The table below lists the volume per atom and isotopically pure lattice thermal conductivity at 300 K of 7 crystals that contain magnesium, calculated with PBEsol in Quantum ESPRESSO.

```
crystal,volume per atom (Å³),"lattice thermal conductivity at 300 K, single isotopes (W/(m K))"
NaMgP (P4/nmm),21.11,2
MgCdS2 (P-4m2),23.61,11
MgZnO2 (P3m1),11.83,44
MgBeSe2 (P-4m2),21.18,25
MgCd2O3 (P-3m1),11.81,6
MgZn2O3 (P3m1),11.81,37
MgSe (NiAs type),20.31,5
```

The 3 crystals that contain oxygen have a mean volume per atom of 11.82 Å³. For the remaining crystals it is 21.55 Å³. When isotopically pure lattice thermal conductivity at 300 K is compared with volume per atom, no clear pattern is found for these crystals.